Crystals that contain zirconium, with calculated minimum direct gaps

The table below lists minimum direct gaps for 9 crystals that contain zirconium, calculated with SCAN in VASP. The crystal structures had been relaxed beforehand with a different method, PBEsol. Unlike the other columns, the mean atomic mass was not calculated but derived from the formula.

```
crystal             minimum direct gap (eV)  mean atomic mass (u)
PbZrO3 (P4mm)                         2.935                    69
Zr3Hf3N8 (R-3m)                       1.236                    66
ZrHf3O8 (I-42m)                       4.974                    63
ZrHfO4 (P2_1)                         4.709                    56
ZrRuN2 (R-3m)                         1.181                    55
ZrO2 (P4_2/mnm)                       4.130                    41
KZr2AlO6 (P4/mmm)                     0.828                    34
ZrTiO4 (P2_1/m)                       3.822                    34
SrZrAl2O6 (P4/mmm)                    2.752                    33
```

No clear connection between the mean atomic mass and the minimum direct gap is apparent in these data. The minimum direct gap ranges from 0.828 eV for KZr2AlO6 to 4.974 eV for ZrHf3O8. A nearly equal mean atomic mass (56 u for ZrHfO4, 55 u for ZrRuN2) does not bring an equal minimum direct gap here: the values are 4.709 eV and 1.181 eV.